Below are 14 crystals of two elements. For each one, the table shows the mean nearest-neighbour distance, Young's modulus, minimum optical phonon frequency and bulk modulus that come out of our PET-OMat-S calculations in UPET.

| crystal | mean nearest-neighbour distance (Å) | Young's modulus (GPa) | min. optical phonon at Γ (cm⁻¹) | bulk modulus (GPa) |
|---|---|---|---|---|
| MoSi2 (I4/mmm) | 2.6022 | 387.4 | 268.2 | 202.5 |
| Nb5V2 (C2/m) | 2.6594 | 47.2 | 121.4 | 168.5 |
| NiCu7 (Fm-3m) | 2.5427 | 148.5 | 117.6 | 152.1 |
| ZrZn3 (Cu3Au type) | 2.8786 | 99.4 | 96.8 | 92.4 |
| ZnO (wurtzite) | 2.0033 | 117.0 | 96.7 | 123.7 |
| Ta8Pt (I4/mmm) | 2.8474 | 157.4 | 87.0 | 199.9 |
| Si7C (Amm2) | 2.1483 | 157.2 | 85.8 | 96.1 |
| Sr4P3 (I-43d) | 3.0645 | 49.2 | 62.8 | 38.2 |
| ZnO (P4_2/mnm) | 1.9712 | 95.7 | 55.0 | 120.0 |
| Cu3Pt2 (R-3m) | 2.5814 | 181.5 | 45.4 | 180.7 |
| Al6Sn (C2/m) | 2.8288 | 37.6 | 32.7 | 61.2 |
| Co3Pd (P-3m1) | 2.5119 | 202.5 | 24.7 | 176.6 |
| Pd7W (Fm-3m) | 2.7809 | 198.0 | 22.8 | 197.1 |
| Li2Pt (P6/mmm) | 2.5027 | 80.0 | -71.6 | 67.8 |

If we scan the mean nearest-neighbour distance column, Sr4P3 comes out on top and ZnO (P4_2/mnm) ends up at the bottom. Knowing the Young's modulus of a crystal here tells us little about its mean nearest-neighbour distance. With 157.4 GPa for Ta8Pt and 157.2 GPa for Si7C, the Young's modulus barely differs, yet we get 2.8474 Å and 2.1483 Å for the mean nearest-neighbour distance. Look at the phonon frequencies in this table. A negative number here stands for an imaginary frequency, and that tells us the structure is not stable in this form.